SevenNet 0.13.0 calculations with SevenNet-0 gave the mean nearest-neighbour distance and longitudinal speed of sound of the 14 crystals that contain cadmium set out in the table.

\begin{tabular}{lrrr}
\hline
crystal & structure & mean nearest-neighbour distance (Å) & longitudinal speed of sound (km/s) \\
\hline
ZnCdSi2Bi4 & I-4 & 2.76 & 2.53 \\
Cd2TeSe & P-4m2 & 2.75 & 3.02 \\
ZnCd2TeS2 & Imm2 & 2.54 & 3.64 \\
CdAg2GeSe2S2 & Fmm2 & 2.43 & 3.45 \\
GaCdCuS3 & Cc & 2.34 & 4.52 \\
HfCdN2 & P3m1 & 2.18 & 4.69 \\
Be4CdS5 & I-4m2 & 2.17 & 6.25 \\
CaMgCdO3 & C2/m & 2.16 & 5.84 \\
MgZn2CdO4 & I-42m & 2.03 & 5.64 \\
MgZn3Cd2O6 & P31m & 2.02 & 5.38 \\
Zn2CdCuO4 & Pm & 2.01 & 5.11 \\
Mg3Zn2CdO6 & Pm & 2.01 & 6.14 \\
CdAl2O4 & Cmcm & 1.97 & 6.86 \\
HfCd2SiN4 & Pc & 1.97 & 5.23 \\
\hline
\end{tabular}

There is a general tendency in the table for a higher longitudinal speed of sound to go with a smaller mean nearest-neighbour distance, although it does not hold for every pair. It does not hold for Be4CdS5 against HfCd2SiN4: longitudinal speed of sound 6.25 km/s against 5.23 km/s, but mean nearest-neighbour distance 2.17 Å against 1.97 Å, so the mean nearest-neighbour distance of Be4CdS5 is larger. Mean longitudinal speed of sound: 5.83 km/s for the 6 crystals that contain oxygen, 4.17 km/s for all the others.